This table records the ionisation energy and band gap calculated for 15 films with (11-20) faces. GPAW was used with PBE0@PBE throughout. The calculations used structures previously relaxed with PBEsol.

| crystal | crystal structure | film | ionisation energy (eV) | band gap (eV) |
|---|---|---|---|---|
| RbBa2PCl2(11-20) | P-6m2 | 4.5 Å | 3.82 | 2.45 |
| Si(11-20) | P6_3/mmc | 11.5 Å, H-capped | 5.32 | 2.40 |
| LiInO2(11-20) | R-3m | 9.5 Å | 7.11 | 3.86 |
| MgZnO2(11-20) | R-3m | 9.0 Å | 6.61 | 3.62 |
| Zn3SeS2(11-20) | P3m1 | 7.7 Å | 7.08 | 4.14 |
| Mg2PCl(11-20) | P-6m2 | 11.2 Å | 5.84 | 3.07 |
| Li2Ga2SeS3(11-20) | – | 8 Å, Se at the surface | 7.09 | 3.77 |
| AlGaSbP(11-20) | R3m | 8.2 Å | 5.65 | 2.07 |
| LiGaS2(11-20) | P3m1 | 7.6 Å | 7.18 | 3.86 |
| InBSbP(11-20) | P3m1 | 7.8 Å | 5.34 | 1.97 |
| AlGa2N3(11-20) | P3m1 | 4.7 Å | 6.72 | 3.30 |
| Al2O3(11-20) | R-3 | 9.6 Å | 9.05 | 6.23 |
| BeCdSeS(11-20) | R3m | 7.7 Å | 7.03 | 3.97 |
| AlInS3(11-20) | R3c | 9.4 Å | 7.23 | 3.11 |
| BaCaF4(11-20) | R-3m | 6.2 Å | 8.44 | 7.95 |

No crystal in the table had a band gap above that of BaCaF4(11-20), which was 7.95 eV, or below that of InBSbP(11-20), which was 1.97 eV. In most cases, a larger band gap went with a higher ionisation energy. BeCdSeS(11-20) and AlInS3(11-20) went against this. With a band gap of 3.97 eV, BeCdSeS(11-20) exceeded AlInS3(11-20), at 3.11 eV, yet the ionisation energy of BeCdSeS(11-20) was 7.03 eV and thus lower than the 7.23 eV of AlInS3(11-20). Averaged over the 4 crystals that contain phosphorus, the band gap was 2.39 eV. For the rest it was 4.20 eV.